**Crystals of space group Pm-3m compared by bulk moduli**

This table gives the bulk moduli of 11 crystals of space group Pm-3m. The figures were calculated, using r2SCAN within the unnamed code. The column of mean atomic masses needs no calculation, since it comes straight from the formula.

```
crystal,bulk modulus (GPa),mean atomic mass (u)
Co3InN,215,61
Sc3Al,65,40
VIr3,348,157
IrGa,244,131
BeNi,197,34
MoTc3,302,97
Pt3Ga,240,164
Sc3SnC,108,53
ScPd3,159,91
Ni3CuN,219,51
Pt3In,219,175
```

The bulk modulus ranges from 65 GPa for Sc3Al up to 348 GPa for VIr3. There is a tendency, rather than a strict rule, for a higher bulk modulus to accompany a higher mean atomic mass. The trend does not hold for MoTc3 and Pt3In. Although the bulk modulus of MoTc3 is higher (302 GPa against 219 GPa), its mean atomic mass of 97 u is lower than the 175 u of Pt3In. Averaged over the 3 crystals that contain scandium, the bulk modulus is 111 GPa. For the remaining crystals it is 248 GPa.